The table below lists the distance to the site's neighbours, change in volume per atom, density of states near the Fermi level and substitution energy I have calculated so far for 6 point defects in crystals that contain molybdenum, using r2SCAN in VASP 6.6.1.

```
crystal  crystal structure                      defect  mean distance to neighbours (Å)  change in volume (%)  DOS within 0.4 eV of the Fermi level (states/eV per atom)  substitution energy (eV)
HfMoN2               P-6m2  Nb-doped, cell of 36 atoms                           2.2936                  -0.5                                                       0.27                      0.61
MoN                 P6_3mc  Ag-doped, cell of 32 atoms                           2.3223                   1.6                                                       0.39                      4.09
MoSiAs              P4/nmm  Sb-doped, cell of 24 atoms                           2.6691                   3.2                                                       0.50                      2.38
Al5Mo                 R-3c  As-doped, cell of 48 atoms                           2.7959                   0.3                                                       0.27                      1.25
Al10WMo               P312  Sn-doped, cell of 36 atoms                           2.8469                   1.6                                                       0.20                      1.54
ZrMo2          cubic Laves  Hf-doped, cell of 24 atoms                           3.1762                  -0.3                                                       0.57                     -0.10
```

I find the highest density of states near the Fermi level for Hf-doped ZrMo2, at 0.57 states/eV per atom, and the lowest density of states near the Fermi level for Sn-doped Al10WMo, at 0.20 states/eV per atom. I looked for a trend between distance to the site's neighbours and density of states near the Fermi level but found none that is clear in these data. The defect energies are for atoms exchanged with the pure elements, and all defects are neutral.